Table of longitudinal speed of sound, refractive index, volume per atom and birefringence, crystals of three elements

The table below lists longitudinal speed of sound, refractive index, volume per atom and birefringence for 6 crystals of three elements, calculated with PBEsol in the unnamed code.

```
crystal	structure	longitudinal speed of sound (km/s)	long-wavelength refractive index	volume per atom (Å³)	birefringence, extraordinary less ordinary index
Pb2ClF3	R3m	3.011	1.92	20.57	0.02
LiAlTe2	I-42d	3.377	2.51	29.46	0.07
Ca2ClF3	R3m	5.340	1.59	16.52	-0.02
Sr2MgS3	P-3m1	5.449	2.29	23.31	0.01
SrCaO2	P4/mmm	6.663	1.97	15.29	0.00
Al3InN4	P-43m	8.289	2.31	11.58	0.00
```

In most cases, the crystal with the larger volume per atom has the lower longitudinal speed of sound. Compare LiAlTe2 with Pb2ClF3: volume per atom 29.46 Å³ against 20.57 Å³, so LiAlTe2 has the larger volume per atom. Its longitudinal speed of sound, 3.377 km/s, is still higher than the 3.011 km/s of Pb2ClF3. The highest longitudinal speed of sound in the table belongs to Al3InN4 (8.289 km/s), the lowest to Pb2ClF3 (3.011 km/s).